Below are 8 films with (10-10) faces that contain nitrogen with their ionisation energy, minimum direct gap and surface energy. All values are calculated: PBE, run in CP2K.

```
crystal            crystal structure    film  ionisation energy (eV)  minimum direct gap (eV)  surface energy (J/m²)
Al5GaN6(10-10)                  P31m  14.1 Å                     5.8                    2.894                    2.2
ScAl2Ga3N6(10-10)               P31m  14.6 Å                     5.9                    2.212                    1.9
AlN(10-10)                  P6_3/mmc  17.2 Å                     4.5                    1.878                    1.9
Al3GaIn2N6(10-10)               P31m  14.8 Å                     5.2                    1.301                    1.5
AlIn5N6(10-10)                  P31m  10.5 Å                     5.4                    0.588                    1.3
AlGa2In3N6(10-10)               P31m   5.1 Å                     5.2                    0.583                    1.3
InN(10-10)                  wurtzite   6.1 Å                     5.3                    0.671                    1.1
B6As2PN3(10-10)                 P31m   8.9 Å                     4.5                    1.019                   −1.0
```

The surface energy is highest for Al5GaN6(10-10), with 2.2 J/m², and lowest for B6As2PN3(10-10), with −1.0 J/m². The surface energy and the minimum direct gap tend to rise together in this table.

AlGa2In3N6(10-10) and B6As2PN3(10-10) go against this. AlGa2In3N6(10-10) has the higher surface energy (1.3 J/m² against −1.0 J/m²), yet its minimum direct gap is smaller: 0.583 eV against 1.019 eV. Mean surface energy: 1.7 J/m² for the 4 crystals that contain gallium, 0.8 J/m² for the rest.